Calculated band gap on the k-point mesh and net spin moment per atom of crystals that contain calcium

We calculated the band gap on the k-point mesh and net spin moment per atom of 9 crystals that contain calcium with PBE+U, using VASP, and collected the results in this table. Gaps under 0.1 eV are given as zero.

| crystal | structure | gap on the k-point mesh (eV) | net moment per atom (μB) |
|---|---|---|---|
| CaNb2Cr2O9 | Aea2 | 1.35 | 0.43 |
| Ca5VNi2O10 | I4/mmm | 0.00 | 0.17 |
| Ca3NiRhO6 | R-3c | 0.00 | 0.09 |
| CaMnB3O7 | Cmme | 0.81 | 0.33 |
| CaCo3O4 | P4_2mc | 0.67 | 0.00 |
| CaCrCuF6 | P-31c | 0.45 | 0.33 |
| Ca2CrPO6 | Cmc2_1 | 1.57 | 0.00 |
| Ca3CoSi2O8 | C2/c | 2.93 | 0.21 |
| Ca2Cr3CdO9 | P2_1/m | 0.00 | 0.40 |

Knowing the band gap on the k-point mesh of a crystal here doesn't tell you much about its net spin moment per atom.

Calculations like these don't show whether all of these crystals can actually be made, and some of them exist only on paper.